## Crystals that contain copper, calculated density of states near the Fermi level, formation energy and volume per atom

This table holds calculated values of the density of states near the Fermi level, formation energy and volume per atom for 11 crystals that contain copper. All calculations used r2SCAN+rVV10 and were run in the unnamed plane-wave code.

```
crystal,structure,DOS within 0.2 eV of the Fermi level (states/eV per atom),formation energy (eV/atom),volume per atom (Å³)
ZnCuO2,P-4m2,0.4,-1.06,11.422
HfCuN2,I4_1/amd,0.3,-0.90,11.293
ZnCuO2,P4mm,0.2,-0.90,11.407
AlNi2Cu,P4/mmm,0.3,-0.38,11.105
ThCu2H2,P6/mmm,0.5,-0.29,12.125
Al3CoNiCu,Amm2,0.5,-0.29,12.218
InNi2Cu,I4/mmm,0.3,-0.07,12.750
InCuAg2,I4/mmm,0.3,0.02,16.596
CuRu5,P-6m2,0.8,0.09,13.200
InCu,R-3m,0.4,0.18,17.413
InCuSn2,P4/mmm,0.4,0.29,22.265
```

The formation energy and the volume per atom broadly follow each other in this table: where one is higher, the other is mostly larger. An example that does not fit is AlNi2Cu, whose formation energy (−0.38 eV/atom) is higher than that of ZnCuO2 (P-4m2) (−1.06 eV/atom), although its volume per atom (11.105 Å³) is smaller than that of ZnCuO2 (P-4m2) (11.422 Å³). The 4 crystals that contain indium have a mean volume per atom of 17.256 Å³, the others one of 11.824 Å³.